## Density and minimum optical phonon frequency of crystals that contain tungsten

The values below are calculated, not measured. They give the density and minimum optical phonon frequency of 10 crystals that contain tungsten, from optB88-vdW runs in CP2K.

| crystal | density (g/cm³) | min. optical phonon at Γ (cm⁻¹) |
|---|---|---|
| WS2 (R3m) | 7.47 | 286.0 |
| NbW (Cmmm) | 13.50 | 161.9 |
| HfWN2 (P-6m2) | 14.87 | 95.8 |
| HfWSe4 (Cm) | 8.08 | 73.4 |
| W3Te5S (Cm) | 8.66 | 44.2 |
| NbWSeS3 (P3m1) | 6.34 | 23.7 |
| NbWSe2S2 (P3m1) | 6.74 | 22.4 |
| WSn3Te8 (P-6m2) | 6.76 | -29.7 |
| WSe3 (P6/mmm) | 5.32 | -95.5 |
| WS3 (P6/mmm) | 4.17 | -103.8 |

The minimum optical phonon frequency ranges from -103.8 cm⁻¹ for WS3 to 286.0 cm⁻¹ for WS2. Crystals with a higher density mostly have a higher minimum optical phonon frequency as well. There are exceptions. Among the departures from this tendency is HfWN2. Its density of 14.87 g/cm³ exceeds the 7.47 g/cm³ of WS2, whereas its minimum optical phonon frequency (95.8 cm⁻¹) is lower than the 286.0 cm⁻¹ found for WS2. WSn3Te8 and NbWSeS3 also break the trend. The density of WSn3Te8 is higher, at 6.76 g/cm³ against 6.34 g/cm³. But the minimum optical phonon frequency of WSn3Te8 is lower, at -29.7 cm⁻¹ against 23.7 cm⁻¹.

Look for negative numbers in the frequency column. Each one is an imaginary frequency. A structure with such a frequency is not stable in this form.